Crystals that contain lanthanum and their formation energy and shear modulus

Each row is one of 14 crystals that contain lanthanum, and the columns give its formation energy and shear modulus as calculated with MACE-MPA-0+D3(BJ) using MACE.

```
crystal      structure  formation energy (eV/atom)  shear modulus (GPa)
LaTaSiGeO8       I-4m2                      -2.810                 80.2
LaYTa2O8            C2                      -3.469                 66.7
LaTaSn2O6          R-3                      -2.511                 15.8
La2GeI2           R-3m                      -1.497                 12.9
LaYNb2O8            C2                      -3.306                 54.8
La4Sc3InO12        P-1                      -3.535                 75.5
La3YI4O4          I4mm                      -3.094                 26.5
LaScAl2O6       P4/mmm                      -3.338                112.3
La4N2O3           Pnnm                      -2.620                 28.7
La4SeSO12           C2                      -2.830                 40.4
LaYTaNbO8           C2                      -3.388                 61.6
KLaHf2O6          Pmm2                      -3.537                 83.8
LaLuS3          P2_1/m                      -2.190                 25.0
La2GeBr2          R-3m                      -1.683                  9.3
```

There is a clear tendency in the table. Crystals whose shear modulus is higher usually have a formation energy that is lower. LaYNb2O8 and LaTaSiGeO8 break the rule: LaTaSiGeO8 has a higher shear modulus (80.2 GPa against 54.8 GPa) and still a higher formation energy (-2.810 eV/atom against -3.306 eV/atom).